This brief covers 9 crystals that contain palladium. For each, it gives maximum zone-centre phonon frequency without LO shift, volume per atom and heat capacity at 300 K. The values come from r2SCAN calculations run in VASP.

```
crystal,structure,"max. phonon at Γ, no LO shift (cm⁻¹)",volume per atom (Å³),isobaric heat capacity at 300 K (J/(K·mol of atoms))
ZrPdSi,Pnma,360,16.427,22.90
Co3PdSi4,R3,413,11.387,22.44
Al3Pd5,Cmmm,359,14.336,24.01
Al2Pd,antifluorite,282,17.116,23.32
InPd3,Cu3Au type,196,16.061,25.34
In2Pd,antifluorite,151,21.879,25.16
PdPtSi,half-Heusler,325,15.381,23.53
TaPd,P4/mmm,180,16.108,24.88
Ga2Pd,antifluorite,178,17.296,24.74
```

The maximum zone-centre phonon frequency without LO shift spans from 151 cm⁻¹ for In2Pd to 413 cm⁻¹ for Co3PdSi4. The heat capacity at 300 K and the maximum zone-centre phonon frequency without LO shift tend to move in opposite directions. Crystals with a higher heat capacity at 300 K mostly have a lower maximum zone-centre phonon frequency without LO shift. Not every pair fits. For Al3Pd5, the heat capacity at 300 K is 24.01 J/(K·mol of atoms), higher than the 23.32 J/(K·mol of atoms) of Al2Pd. Its maximum zone-centre phonon frequency without LO shift of 359 cm⁻¹ is higher than the 282 cm⁻¹ of Al2Pd. The 3 crystals that contain silicon have a mean maximum zone-centre phonon frequency without LO shift of 366 cm⁻¹. The others average 224 cm⁻¹. The series Al2Pd 282 cm⁻¹, Ga2Pd 178 cm⁻¹, In2Pd 151 cm⁻¹ changes one element, moving down its group. The maximum zone-centre phonon frequency without LO shift decreases every time.